**Crystals that contain lead: minimum optical phonon frequency and maximum zone-centre phonon frequency without LO shift**

Below are minimum optical phonon frequency and maximum zone-centre phonon frequency without LO shift for 10 crystals that contain lead. These are calculated values, obtained with GFN1-xTB in tblite 0.8.0. Mean atomic masses are given from the formula and are not calculation results.

| crystal | min. optical phonon at Γ (cm⁻¹) | mean atomic mass (u) | max. phonon at Γ, no LO shift (cm⁻¹) |
|---|---|---|---|
| Si4PbC5 (P3m1) | 80.1 | 37.96 | 866.82 |
| Si5PbN8 (F-43m) | 163.4 | 32.83 | 833.43 |
| Si3PbC4 (Amm2) | 118.9 | 42.44 | 811.52 |
| Si5Ge2PbC4 (Pmm2) | 66.8 | 45.08 | 626.98 |
| Si6GePb (P3m1) | 34.9 | 56.04 | 445.61 |
| Si5Sn2Pb (Cm) | 30.6 | 73.13 | 436.69 |
| Mo6PbSe4S4 (P-1) | 65.2 | 81.80 | 345.94 |
| Ge5Sn4Pb (R3m) | 20.4 | 104.52 | 237.62 |
| CdPb4Se5 (I-4m2) | −32.6 | 133.61 | 184.46 |
| CdPb4Se5 (I4/mmm) | 22.0 | 133.61 | 171.11 |

Where the minimum optical phonon frequency is higher, the mean atomic mass is mostly lower. The tendency does not hold for Si3PbC4 and Si4PbC5. Here Si3PbC4 has the higher minimum optical phonon frequency, 118.9 cm⁻¹ against 80.1 cm⁻¹, but a higher mean atomic mass, 42.44 u against 37.96 u. For Si5PbN8 the minimum optical phonon frequency is 163.4 cm⁻¹, the highest value here. For CdPb4Se5 (I-4m2) it is −32.6 cm⁻¹, the lowest value. Of the crystals listed, 6 contain silicon. Their mean minimum optical phonon frequency is 82.5 cm⁻¹, against 18.8 cm⁻¹ for the others.

Negative values in the table stand for imaginary phonon frequencies. An imaginary frequency means that the structure is not stable in this form.